What follows is a table of density of states near the Fermi level and net spin moment per atom for 10 crystals that contain manganese, computed with r2SCAN in VASP 6.6.1. For the crystal structures, a relaxation with another method, PBEsol, was done first. Unlike the other columns, the mean atomic mass is simply worked out from the formula and is not a computed result.

\begin{tabular}{lrrr}
\hline
crystal & mean atomic mass (u) & DOS within 0.2 eV of the Fermi level (states/eV per atom) & net moment per atom (μB) \\
\hline
MnAlNi2 (Heusler) & 50 & 0.64 & 1.157 \\
MnCrO4 (Cmmm) & 28 & 0.20 & 0.167 \\
MnNi2Pt (R-3m) & 92 & 0.81 & 1.318 \\
LuScMn2O6 (P-3m1) & 43 & 0.07 & 0.800 \\
VMnSi2 (P2\_1) & 41 & 0.49 & 0.487 \\
Mn3Co3Sn2 (P4mm) & 72 & 0.73 & 1.618 \\
MnFeCoNi5 (Pmmm) & 58 & 0.45 & 1.405 \\
MnCoCu3Pd3 (P-4m2) & 78 & 1.04 & 0.875 \\
Mn3Zn4Mo (P4/mmm) & 65 & 0.53 & 1.315 \\
MnCoNi6 (P4/mmm) & 58 & 0.69 & 1.210 \\
\hline
\end{tabular}

Of the crystals in the table, MnCoCu3Pd3 has the highest density of states near the Fermi level (1.04 states/eV per atom) and LuScMn2O6 the lowest density of states near the Fermi level (0.07 states/eV per atom). On the whole, the mean atomic mass goes up with the density of states near the Fermi level: where the density of states near the Fermi level is higher, the mean atomic mass is mostly higher too. An example that does not fit is MnAlNi2, whose density of states near the Fermi level of 0.64 states/eV per atom is higher than the 0.45 states/eV per atom of MnFeCoNi5, while its mean atomic mass, at 50 u, is lower than the 58 u of MnFeCoNi5. Averaged over the 4 crystals that contain cobalt, the density of states near the Fermi level is 0.73 states/eV per atom. For the remaining crystals the mean is 0.46 states/eV per atom.